Calculated Fermi velocity and lattice parameter a of crystals of the CsCl type

Listed here are the Fermi velocity and lattice parameter a of 8 crystals of the CsCl type, as obtained from PBE+D3 calculations run in GPAW. The mean atomic mass is given by the formula of each crystal and was not computed.

| crystal | mean Fermi velocity (×10⁵ m/s) | mean atomic mass (u) | a (Å) |
|---|---|---|---|
| CdAg | 14.44 | 110 | 3.3586 |
| LuHg | 5.15 | 188 | 3.6195 |
| CaHg | 7.83 | 120 | 3.7553 |
| BaHg | 6.66 | 169 | 4.1502 |
| LiPb | 14.17 | 107 | 3.5188 |
| LiHg | 12.10 | 104 | 3.2812 |
| ZnAg | 14.05 | 87 | 3.1517 |
| SrHg | 6.19 | 144 | 3.9542 |

There is a tendency for the Fermi velocity to be lower when the mean atomic mass is higher. One exception is CdAg. Its mean atomic mass is higher than that of LiHg (110 u against 104 u), and still its Fermi velocity, at 14.44 ×10⁵ m/s, is higher than that of LiHg, at 12.10 ×10⁵ m/s.